**Crystals that contain selenium, Debye temperature, Young's modulus and density**

For 13 crystals that contain selenium, we calculated the Debye temperature, Young's modulus and density with r2SCAN+D3(BJ), using GPAW. The results are collected in the following table.

| crystal | structure | elastic Debye temperature (K) | Young's modulus (GPa) | density (g/cm³) |
|---|---|---|---|---|
| Rb2Se | antifluorite | 135.4 | 17 | 3.261 |
| HgCdSe2 | P-4m2 | 154.7 | 37 | 6.783 |
| CdSe | zinc blende | 179.0 | 41 | 5.620 |
| Mg3HgSe2S2 | P3m1 | 232.2 | 46 | 4.119 |
| SiSe2 | I-42d | 239.6 | 46 | 4.055 |
| LiPSe2 | C2/m | 247.6 | 41 | 3.903 |
| Zn3HgSe2S2 | P3m1 | 251.4 | 69 | 5.763 |
| LiPSe2 | Cc | 255.9 | 44 | 3.880 |
| Zn4TeSe3 | Amm2 | 267.8 | 76 | 5.519 |
| Zn2SeS | P-4m2 | 318.7 | 88 | 4.860 |
| TiSe2 | Pa-3 | 325.5 | 105 | 5.535 |
| ZnSe | rock salt | 327.6 | 113 | 6.507 |
| Li2Se | antifluorite | 399.4 | 70 | 2.933 |

The highest Debye temperature in the table belongs to Li2Se, with 399.4 K, and the lowest to Rb2Se, with 135.4 K. In most cases, the crystal with the higher Debye temperature also has the higher Young's modulus. This does not hold for LiPSe2 (C2/m) and Mg3HgSe2S2. The Debye temperature of LiPSe2 (C2/m) is higher (247.6 K against 232.2 K), but its Young's modulus of 41 GPa is lower than the 46 GPa of Mg3HgSe2S2.